The following 11 sheets that contain selenium are listed with their minimum direct gap and effective electron mass, as calculated in GPAW 26.7.0 with LDA. Structures: relaxed with r2SCAN+D3(BJ) prior to these calculations.

| crystal | form | minimum direct gap (eV) | electron mass (mₑ) |
|---|---|---|---|
| AlSe | 2 layers | 2.21 | 0.3 |
| WSeS | single layer | 1.75 | 0.3 |
| GaInSe2 | single layer | 1.52 | 0.1 |
| WTeSe | single layer | 1.36 | 0.4 |
| HfSe2 | 2 layers | 1.24 | 0.3 |
| GaSe | 3 layers | 1.20 | 0.1 |
| In4TeSeS2 | 2 layers | 1.02 | 0.2 |
| GaIn3Se4 | 2 layers | 0.98 | 0.1 |
| Bi3SbTe3Se3 | 2 layers | 0.50 | 0.1 |
| BiSb5Te7Se2 | 2 layers | 0.46 | 0.1 |
| Bi2Se3 | 3 layers | 0.38 | 0.1 |

The table shows a tendency toward a larger effective electron mass in crystals with a larger minimum direct gap. Against the tendency: minimum direct gap 1.52 eV for GaInSe2 and 1.02 eV for In4TeSeS2, effective electron mass 0.1 mₑ and 0.2 mₑ. The effective electron mass of GaInSe2 is thus smaller despite its larger minimum direct gap. Likewise, AlSe has a larger minimum direct gap than WTeSe (2.21 eV against 1.36 eV) and still a smaller effective electron mass (0.3 mₑ against 0.4 mₑ). Mean minimum direct gap: 0.45 eV for the 3 crystals that contain bismuth, 1.41 eV for the rest. The largest minimum direct gap belongs to AlSe, at 2.21 eV. The smallest belongs to Bi2Se3, at 0.38 eV.